We start with 6 silicon-doped crystals. Their change in volume per atom and distance to the site's neighbours were calculated with CHGNet 0.3.0+D3(BJ) in the chgnet package, and the table shows the results.

```
crystal      crystal structure                      defect  change in volume (%)  mean distance to neighbours (Å)
Ga3InSe3S                 P3m1  Si-doped, cell of 32 atoms                -1.343                            2.360
GaIn3As4                 P-43m  Si-doped, cell of 32 atoms                -0.614                            2.364
Ga4SeS3                   P3m1  Si-doped, cell of 32 atoms                -0.229                            2.250
Al4In3As7                  R3m  Si-doped, cell of 42 atoms                 0.029                            2.438
HfS3                    P2_1/m  Si-doped, cell of 32 atoms                 0.135                            2.697
Al2Ga4As3P3                 Cm  Si-doped, cell of 36 atoms                 0.454                            2.405
```

As a rule, though not without exceptions, the crystals whose change in volume per atom is larger also have a larger distance to the site's neighbours. Not every pair follows this pattern. Compare Si-doped Ga4SeS3 and Si-doped Ga3InSe3S: Si-doped Ga4SeS3 has the larger change in volume per atom, -0.229 % to -1.343 %, and still its distance to the site's neighbours, 2.250 Å, is smaller than the 2.360 Å of Si-doped Ga3InSe3S.